## Calculated electron affinity, minimum direct gap and ionisation energy of films with (11-20) faces that contain phosphorus

Using VASP with PBE, we calculated the electron affinity, minimum direct gap and ionisation energy of 8 films with (11-20) faces that contain phosphorus. The results are tabulated here.

```json
[
  {"crystal": "Ga3AsP2(11-20)", "crystal structure": "P3m1", "film": "3.9 Å", "electron affinity (eV)": 3.65, "minimum direct gap (eV)": 1.94, "ionisation energy (eV)": 5.5},
  {"crystal": "Al2In3As4P(11-20)", "crystal structure": "R3m", "film": "4.2 Å", "electron affinity (eV)": 3.59, "minimum direct gap (eV)": 1.87, "ionisation energy (eV)": 5.4},
  {"crystal": "Hg2PBr(11-20)", "crystal structure": "R3m", "film": "6.5 Å", "electron affinity (eV)": 3.93, "minimum direct gap (eV)": 1.84, "ionisation energy (eV)": 5.8},
  {"crystal": "AlB2SbP2(11-20)", "crystal structure": "P3m1", "film": "3.6 Å", "electron affinity (eV)": 4.06, "minimum direct gap (eV)": 1.32, "ionisation energy (eV)": 5.3},
  {"crystal": "In2SbP(11-20)", "crystal structure": "P3m1", "film": "6.7 Å", "electron affinity (eV)": 4.27, "minimum direct gap (eV)": 1.10, "ionisation energy (eV)": 5.0},
  {"crystal": "CuSi2P3(11-20)", "crystal structure": "P3m1", "film": "3.8 Å", "electron affinity (eV)": 4.50, "minimum direct gap (eV)": 0.96, "ionisation energy (eV)": 5.4},
  {"crystal": "SrIn2P2(11-20)", "crystal structure": "P6_3/mmc", "film": "4.1 Å", "electron affinity (eV)": 2.98, "minimum direct gap (eV)": 0.72, "ionisation energy (eV)": 3.7},
  {"crystal": "Ga5As4P(11-20)", "crystal structure": "R3m", "film": "6.0 Å", "electron affinity (eV)": 4.71, "minimum direct gap (eV)": 0.64, "ionisation energy (eV)": 5.1}
]
```

Where the ionisation energy is higher, the minimum direct gap is usually larger too. This does not hold for CuSi2P3(11-20) and AlB2SbP2(11-20): CuSi2P3(11-20) has the higher ionisation energy (5.4 eV against 5.3 eV), but its minimum direct gap is smaller (0.96 eV against 1.32 eV). With 1.94 eV, the minimum direct gap of Ga3AsP2(11-20) is the largest in the set. At the other end, Ga5As4P(11-20) has 0.64 eV.